Computed values of volume per atom and density for crystals that contain oxygen

Listed below are 13 crystals that contain oxygen with their volume per atom and density. The values were calculated in the unnamed plane-wave code at the PBE level. Unlike the other columns, the mean atomic mass followed directly from the chemical formula.

| crystal | volume per atom (Å³) | density (g/cm³) | mean atomic mass (u) |
|---|---|---|---|
| SnBi2O5 (Pmmn) | 15.23 | 8.40 | 77 |
| Ta2Bi2O (I4/mmm) | 25.46 | 10.38 | 159 |
| Zn2SbO3 (P6/mmm) | 18.23 | 4.56 | 50 |
| SrVO3 (cubic perovskite) | 11.49 | 5.39 | 37 |
| MgO2 (Pa-3) | 9.78 | 3.19 | 19 |
| ZnO (P4/nmm) | 13.05 | 5.18 | 41 |
| TlO3 (P6_3/mmc) | 11.73 | 8.93 | 63 |
| Hf2SiO4 (P-3m1) | 20.91 | 5.09 | 64 |
| CuO (P1) | 9.55 | 6.92 | 40 |
| Hf2Pd2Se2Br2O3 (P6mm) | 22.23 | 6.35 | 85 |
| Ni2O (Pnnm) | 10.35 | 7.13 | 44 |
| ZnCd3SO (P6mm) | 33.53 | 3.72 | 75 |
| LiO (NiAs type) | 8.03 | 2.37 | 11 |

In most cases, a higher mean atomic mass went with a larger volume per atom. SnBi2O5 and Hf2SiO4 went against this. With a mean atomic mass of 77 u, SnBi2O5 exceeded Hf2SiO4, at 64 u, yet the volume per atom of SnBi2O5 was 15.23 Å³ and thus smaller than the 20.91 Å³ of Hf2SiO4. No crystal in the table had a volume per atom above that of ZnCd3SO, which was 33.53 Å³, or below that of LiO, which was 8.03 Å³. A mean volume per atom of 21.60 Å³ was found for the 3 crystals that contain zinc, compared with 14.48 Å³ for the remaining ones.